Calculated lattice parameter a, density and band gap for crystals of space group P4mm that contain oxygen

Calculated here with SCAN in VASP: lattice parameter a, density and band gap of 11 crystals of space group P4mm that contain oxygen, one row per crystal.

| crystal | a (Å) | density (g/cm³) | band gap (eV) |
|---|---|---|---|
| CaZrPb2O6 | 4.1309 | 7.2 | 1.238 |
| Ba3ZrTi2O9 | 4.0752 | 6.1 | 2.187 |
| Sr2ZrTiO6 | 4.0312 | 5.2 | 2.334 |
| KNbO3 | 4.0052 | 4.5 | 1.907 |
| AgNbO3 | 3.9631 | 6.4 | 1.747 |
| NaNbO3 | 3.9412 | 4.3 | 2.087 |
| LiNbO3 | 3.9263 | 3.8 | 2.236 |
| MgHfO3 | 3.9231 | 6.2 | 2.677 |
| SrTiO3 | 3.9033 | 5.1 | 2.246 |
| CaTiO3 | 3.8353 | 3.9 | 2.526 |
| CaTaNO2 | 3.8223 | 6.6 | 2.561 |

Of all entries, CaZrPb2O6 comes out with the largest lattice parameter a (4.1309 Å) and CaTaNO2 with the smallest lattice parameter a (3.8223 Å). Sorting by band gap roughly reverses the order by lattice parameter a, with a larger band gap usually meaning a smaller lattice parameter a. Compared with AgNbO3, Ba3ZrTi2O9 has a larger band gap, 2.187 eV against 1.747 eV, and nevertheless a larger lattice parameter a, 4.0752 Å against 3.9631 Å. Each step down the group increases the lattice parameter a, as the series LiNbO3 3.9263 Å, NaNbO3 3.9412 Å, KNbO3 4.0052 Å shows.